### Computed minimum optical phonon frequency and minimum direct gap for crystals that contain nickel

For 9 crystals that contain nickel we calculated the minimum optical phonon frequency and minimum direct gap with r2SCAN, using GPAW. The results are collected in the table below.

```
crystal                min. optical phonon at Γ (cm⁻¹)  minimum direct gap (eV)
LuNiBi (half-Heusler)                              132                      0.5
NiP2 (C2/c)                                        120                      0.6
YNiBi (half-Heusler)                               148                      1.0
ZrNiSn (half-Heusler)                              197                      1.2
ScNiAs (half-Heusler)                              211                      1.4
HfNiSn (half-Heusler)                              172                      1.4
HfNiSi (half-Heusler)                              245                      1.4
HfNiGe (half-Heusler)                              199                      1.6
TiNiGe (half-Heusler)                              246                      1.7
```

In most rows, a higher minimum optical phonon frequency is paired with a larger minimum direct gap. Treat this as a tendency, not a rule. A counterexample: HfNiSi (minimum optical phonon frequency 245 cm⁻¹, minimum direct gap 1.4 eV) and HfNiGe (minimum optical phonon frequency 199 cm⁻¹, minimum direct gap 1.6 eV). The minimum optical phonon frequency of HfNiSi is higher, yet its minimum direct gap is smaller.